This update covers 6 crystals of space group P-3m1 that contain oxygen, with the shear modulus, mean nearest-neighbour distance and Poisson's ratio of each calculated with r2SCAN+D3(BJ) in the unnamed code.

| crystal | shear modulus (GPa) | mean nearest-neighbour distance (Å) | Poisson's ratio |
|---|---|---|---|
| Y2O3 | 55 | 2.264 | 0.3414 |
| AlInCu2O4 | 52 | 1.891 | 0.3532 |
| ScGaAu2O4 | 50 | 2.045 | 0.3625 |
| GaInCu2O4 | 47 | 1.897 | 0.3636 |
| ScInCu2O4 | 44 | 1.899 | 0.3658 |
| LuInCu2O4 | 38 | 1.912 | 0.3751 |

The mean nearest-neighbour distance is largest for Y2O3 and smallest for AlInCu2O4, with values of 2.264 Å and 1.891 Å. The shear modulus and the mean nearest-neighbour distance don't seem to be connected in any clear way here.